## Computed maximum atomic spin moment, change in volume per atom, substitution energy and distance to the site's neighbours of point defects in crystals that contain aluminium

The table lists the maximum atomic spin moment, change in volume per atom, substitution energy and distance to the site's neighbours of 6 point defects in crystals that contain aluminium. All values were calculated with LDA in VASP.

| crystal | crystal structure | defect | max. spin moment of an atom (μB) | change in volume (%) | substitution energy (eV) | mean distance to neighbours (Å) |
|---|---|---|---|---|---|---|
| AlCu | R-3m | Mn-doped, cell of 32 atoms | 1.95 | -0.487 | 0.38 | 2.6338 |
| Sc2Al2InN5 | R3m | Zn-doped, cell of 40 atoms | 0.12 | 0.688 | 3.93 | 2.1672 |
| CrAl2Fe | P4/mmm | W-doped, cell of 32 atoms | 2.17 | 0.897 | 0.30 | 2.7701 |
| Al6Co | R-3m | Sn-doped, cell of 28 atoms | 0.32 | 2.227 | 0.94 | 2.5248 |
| AlN | wurtzite | Sn-doped, cell of 48 atoms | 0.17 | 2.286 | 5.69 | 2.1410 |
| CsAlO2 | Fd-3m | Ge-doped, cell of 32 atoms | 0.17 | 2.544 | 6.05 | 1.8341 |

At the two ends of the range of distance to the site's neighbours stood W-doped CrAl2Fe with 2.7701 Å and Ge-doped CsAlO2 with 1.8341 Å. Ranking the crystals by substitution energy gave precisely the opposite order to ranking them by distance to the site's neighbours, with no exceptions. All defects were treated as neutral. Their energies refer to atoms exchanged with the pure elements.